# Calculated defect formation energy, maximum shift of a host atom and outward shift of the neighbours of point defects in crystals that contain silicon

For 11 point defects in crystals that contain silicon, the defect formation energy, maximum shift of a host atom and outward shift of the neighbours were calculated with MACE-MPA-0 using MACE, and the results are given in the following table.

\begin{tabular}{lrrrrr}
\hline
crystal & crystal structure & defect & defect formation energy (eV) & max. shift of a host atom (Å) & mean outward shift of neighbours (Å) \\
\hline
SiGeSn2 & R3m & Sn-on-Ge antisite, cell of 28 atoms & 0.2 & 0.1 & 0.1 \\
Ge2SiN4 & P2\_1/m & N vacancy (site 4 of 4), cell of 27 atoms & 2.1 & 0.1 & -0.1 \\
Ta6AlSiC4 & P-6m2 & Ta vacancy (site 2 of 3), cell of 47 atoms & 3.6 & 0.1 & 0.0 \\
Si3Ge4Sn & Amm2 & Si-on-Sn antisite, −2\% biaxial strain in the (001) plane, cell of 32 atoms & -0.3 & 0.2 & -0.2 \\
SiC & I-4m2 & C vacancy, −1.2\% biaxial strain in the (001) plane, cell of 31 atoms & 2.6 & 0.1 & -0.1 \\
Si2Ge & C2/m & Si vacancy (site 3 of 4), cell of 71 atoms & 2.0 & 2.1 & -0.5 \\
CoNi2Si6 & I4/mmm & Si-on-Co antisite, cell of 36 atoms & 3.4 & 0.1 & 0.1 \\
MoSi2 & Fmmm & Mo vacancy, +0.75\% biaxial strain in the (110) plane, cell of 26 atoms & 1.6 & 0.0 & 0.0 \\
Pt2Si3 & P6\_3/mmc & Pt-on-Si antisite (4-fold site), cell of 30 atoms & 1.7 & 0.5 & 0.4 \\
SiGe2SnO8 & Immm & O vacancy (next to 1 Ge, 1 Si and 1 Sn), cell of 35 atoms & 4.6 & 0.5 & 0.0 \\
NiPt3Si4 & Pm & Pt vacancy (site 3 of 3), cell of 31 atoms & 1.9 & 0.2 & -0.1 \\
\hline
\end{tabular}

The defect formation energy ranged from -0.3 eV for the Si-on-Sn antisite in Si3Ge4Sn to 4.6 eV for the O vacancy in SiGe2SnO8. The values did not reveal any clear connection between the outward shift of the neighbours and the defect formation energy.

Only neutral defects were considered, and the reference for exchanged atoms was the pure elements.